**Calculated effective electron mass, effective hole mass and mean nearest-neighbour distance of sheets that contain molybdenum**

Using r2SCAN+rVV10 calculations run in the unnamed plane-wave code, the effective electron mass, effective hole mass and mean nearest-neighbour distance were determined for 6 sheets that contain molybdenum. The results are shown below.

\begin{tabular}{lrrrr}
\hline
crystal & form & electron mass (mₑ) & hole mass (mₑ) & mean nearest-neighbour distance (Å) \\
\hline
WMoTe4 & single layer & 0.404 & 0.500 & 2.72 \\
MoTe4Br & single layer & 0.466 & 0.656 & 2.76 \\
MoTe2 & single layer & 0.519 & 0.628 & 2.72 \\
WMoO6 & 3 layers & 0.558 & 1.153 & 1.77 \\
MoO3 & 3 layers & 0.683 & 1.155 & 1.75 \\
V2MoO8 & single layer & 1.012 & 5.827 & 1.71 \\
\hline
\end{tabular}

On the whole, the effective electron mass follows the effective hole mass, with crystals of larger effective hole mass mostly showing a larger effective electron mass. A counterexample is provided by MoTe4Br, whose effective hole mass of 0.656 mₑ is larger than the 0.628 mₑ of MoTe2, while its effective electron mass of 0.466 mₑ is smaller than that of MoTe2, which is 0.519 mₑ.

The 3 crystals that contain tellurium have a mean effective electron mass of 0.463 mₑ, while the mean for the remaining crystals is 0.751 mₑ. The two ends of the range in effective electron mass are marked by V2MoO8, with 1.012 mₑ, and by WMoTe4, with 0.404 mₑ.